Every value in the table below is a calculated one: the unnamed code was used with r2SCAN+D4 to obtain the band gap and formation energy of 19 crystals that contain gallium.

```
crystal          structure  band gap (eV)  formation energy (eV/atom)
GaBSbN               P-6m2            0.0                      0.5845
Li2Ga2Se3S            P3m1            0.0                     -0.6435
Th2Ga               I4/mcm            0.0                     -0.4212
GaAuS2               I-42d            0.4                     -0.4982
GaSb              wurtzite            0.4                     -0.2018
GaSb           zinc blende            0.5                     -0.2129
AlGa2Tl3TeSe5           Cm            0.7                     -0.4788
GaN              rock salt            1.2                     -0.2682
GaSe                   R3m            1.5                     -0.6819
Zn2GaNO2            Cmc2_1            1.6                     -1.3384
GaSe                  Pnnm            1.6                     -0.5814
Ga2SiS               I-42d            1.7                     -0.3627
GaInCdO4              Imma            1.7                     -1.8058
AlGa4InN6               R3            2.2                     -0.7613
GaN               wurtzite            2.4                     -0.7213
Zn2AlGa2InO8          C2/m            3.0                     -2.1797
LiGaSeS         I2_12_12_1            3.2                     -1.1466
LiGaS2               I-42d            3.7                     -1.2528
AlGaO3                 R32            5.0                     -2.7357
```

A higher formation energy and a smaller band gap tend to go together in these crystals, even if not every crystal fits the pattern. Not every pair follows this pattern. Compare GaN (rock salt) and Li2Ga2Se3S: GaN (rock salt) has the higher formation energy, -0.2682 eV/atom to -0.6435 eV/atom, and still its band gap, 1.2 eV, is larger than the 0.0 eV of Li2Ga2Se3S. Of all the crystals in the table, GaBSbN has the highest formation energy, at 0.5845 eV/atom, and AlGaO3 the lowest formation energy, at -2.7357 eV/atom. Averaged over the 4 crystals that contain oxygen, the formation energy is -2.0149 eV/atom. For the remaining crystals the average is -0.5099 eV/atom.